We calculated the band gaps of 11 crystals that contain oxygen with r2SCAN+D4. The calculations used VASP. The table gives the results. The crystal structures were relaxed with r2SCAN beforehand. The column for mean atomic mass is derived from the formula rather than calculated.

| crystal | structure | band gap (eV) | mean atomic mass (u) |
|---|---|---|---|
| LaCuSeO | P4/nmm | 1.9 | 74.36 |
| Bi2TeO6 | Cmce | 2.0 | 71.28 |
| LaAlBi2O6 | Pmn2_1 | 2.4 | 67.98 |
| BaCeO3 | Pnma | 2.5 | 65.09 |
| GaCdCuO3 | P3m1 | 0.0 | 48.95 |
| GaInO3 | P6_3/mmc | 2.2 | 46.51 |
| MgSb2O6 | P4_2/mnm | 2.0 | 40.42 |
| La2B4BrClO8 | P1 | 4.5 | 35.28 |
| KBrO3 | R3m | 4.1 | 33.40 |
| MgSO4 | Cmcm | 6.6 | 20.06 |
| SiO2 | I-42d | 6.5 | 20.03 |

MgSO4 has the largest band gap, 6.6 eV. GaCdCuO3 has the smallest band gap, 0.0 eV. Crystals with a larger band gap tend to have a lower mean atomic mass. BaCeO3 and MgSb2O6 go against this trend. The band gap of BaCeO3 is larger (2.5 eV against 2.0 eV). Yet its mean atomic mass is higher: 65.09 u against 40.42 u. Likewise, Bi2TeO6 has a larger band gap than GaCdCuO3 (2.0 eV vs. 0.0 eV) but a higher mean atomic mass (71.28 u vs. 48.95 u).